Here we collect calculated effective hole mass, birefringence and refractive index for 16 crystals that contain sulfur. The calculations used PBEsol and were run in VASP 6.6.1.

| crystal | structure | hole mass (mₑ) | birefringence, extraordinary less ordinary index | long-wavelength refractive index |
|---|---|---|---|---|
| RbKS | P4/nmm | 1.730 | 0.04 | 1.876 |
| K2CdSiS4 | I-42m | 1.473 | -0.22 | 2.042 |
| Na3CaYS4 | P-43m | 1.366 | 0.00 | 1.996 |
| NaSrLiGeS4 | I-4 | 1.276 | 0.00 | 2.228 |
| BaSrCu2S2F2 | P4mm | 0.860 | -0.43 | 2.392 |
| LiAlS2 | P6_3/mmc | 0.787 | -0.31 | 2.266 |
| NbCu3S4 | P-43m | 0.751 | 0.00 | 2.591 |
| Be3HgS4 | P-43m | 0.541 | 0.00 | 2.542 |
| Zn2AlAgS4 | I-42m | 0.529 | -0.02 | 2.481 |
| MgZn3S4 | P3m1 | 0.472 | -0.02 | 2.349 |
| Ba4Se3S | Pm-3m | 0.469 | 0.00 | 2.318 |
| ZnS | P6_3mc | 0.392 | 0.01 | 2.456 |
| Ca4TeS3 | Pm-3m | 0.385 | 0.00 | 2.381 |
| Zn2BeSeS2 | I-4m2 | 0.370 | 0.01 | 2.500 |
| Zn3CdS4 | P-43m | 0.355 | 0.00 | 2.485 |
| Zn6Se5S | P31m | 0.287 | 0.02 | 2.654 |

The effective hole mass and the refractive index tend to move in opposite directions here: a larger effective hole mass usually comes with a lower refractive index. NbCu3S4 and Ca4TeS3 go against this trend. NbCu3S4 has the larger effective hole mass of the two (0.751 mₑ against 0.385 mₑ), yet its refractive index (2.591) is higher than that of Ca4TeS3 (2.381). If we separate out the 6 crystals that contain zinc, their mean refractive index comes to 2.487, against 2.263 for the rest. The refractive index is highest for Zn6Se5S (2.654) and lowest for RbKS (1.876).